# Values of band gaps in crystals that contain oxygen

For 13 crystals that contain oxygen, the band gaps given below were calculated with AM05 using VASP. A relaxation with r2SCAN preceded these calculations and supplied the crystal structures. The mean atomic mass is not a calculated result but follows directly from the chemical formula.

```
crystal             band gap (eV)  mean atomic mass (u)
NaTi2O4 (spinel)              0.0                 26.10
Ba3In2Te3O3 (Imm2)            0.0                 97.49
BaNbAl2O6 (I-42m)             0.0                 38.02
Ba3In2S3O3 (Imm2)             0.7                 71.44
Zr2N2O (I4/mmm)               1.5                 45.29
Ca2ScTaO6 (P4/mmm)            2.0                 40.21
TiWO5 (C2)                    2.1                 44.53
Zr2HfTiO8 (P2/m)              2.3                 44.73
KNaNb2O6 (R3m)                2.3                 34.39
Ti2SnPb3O9 (Cm)               2.3                 65.34
MgPb2TeO6 (Fm-3m)             2.6                 66.23
YScTa2O8 (P2)                 4.2                 51.98
SrHfO3 (R-3)                  4.7                 62.82
```

Knowing the mean atomic mass of one of these crystals gives little indication of its band gap. The mean band gap is 0.2 eV for the 3 crystals that contain barium and 2.4 eV for all other crystals in the table. As is common for AM05, the calculated band gaps tend to fall below the measured ones.